Computed effective electron mass and minimum direct gap of crystals that contain niobium

Below are the effective electron mass and minimum direct gap of 6 crystals that contain niobium. These were computed, not measured. We used PBE as run in CP2K. The crystal structures had been relaxed with PBE+D3(BJ) before these calculations.

<table>
<tr><th>crystal</th><th>structure</th><th>electron mass (mₑ)</th><th>minimum direct gap (eV)</th></tr>
<tr><td>NbIBrO</td><td>C2</td><td>0.82</td><td>0.86</td></tr>
<tr><td>NbBr2Cl2</td><td>Cm</td><td>1.62</td><td>0.92</td></tr>
<tr><td>LiNbSb2O6</td><td>P4mm</td><td>0.59</td><td>1.11</td></tr>
<tr><td>KNbSb2O6</td><td>P4mm</td><td>0.55</td><td>1.17</td></tr>
<tr><td>Nb2BiSbCl16</td><td>C2</td><td>2.25</td><td>1.58</td></tr>
<tr><td>TaNbH2O6</td><td>R3</td><td>0.78</td><td>2.87</td></tr>
</table>

Nb2BiSbCl16 had the largest effective electron mass in the table, 2.25 mₑ. KNbSb2O6 had the smallest, 0.55 mₑ. Effective electron mass and minimum direct gap showed no clear relation in this table.